Point defects in crystals that contain germanium compared by maximum shift of a host atom and density of states near the Fermi level

Each row of the table belongs to one of 6 point defects in crystals that contain germanium and gives maximum shift of a host atom and density of states near the Fermi level, calculated with r2SCAN in VASP.

```
crystal     crystal structure                                                       defect  max. shift of a host atom (Å)  DOS within 0.4 eV of the Fermi level (states/eV per atom)
YTiGe                  P4/nmm                                 Ti vacancy, cell of 23 atoms                           0.11                                                        1.0
HfTi3Ge4                 Pmmm  Hf-on-Ti antisite (next to 8 Ge and 4 Ti), cell of 32 atoms                           0.08                                                        0.5
TaGe2                  P6_222                                 Ta vacancy, cell of 26 atoms                           0.15                                                        0.3
ScAuGe                 P6_3mc                          Au-on-Sc antisite, cell of 36 atoms                           0.12                                                        0.2
Si4Ge2SnC3               P3m1                    C vacancy (site 2 of 3), cell of 29 atoms                           1.31                                                        0.2
Si4GeSn2C5               P3m1                             H interstitial, cell of 37 atoms                           0.19                                                        0.1
```

- The maximum shift of a host atom is largest for the C vacancy in Si4Ge2SnC3 (1.31 Å) and smallest for the Hf-on-Ti antisite in HfTi3Ge4 (0.08 Å).
- As a rule, a higher density of states near the Fermi level goes with a smaller maximum shift of a host atom in this table.
- Against the trend, the maximum shift of a host atom of the Ti vacancy in YTiGe (0.11 Å) is larger than that of the Hf-on-Ti antisite in HfTi3Ge4 (0.08 Å), even though the density of states near the Fermi level of the Ti vacancy in YTiGe is higher, 1.0 states/eV per atom against 0.5 states/eV per atom.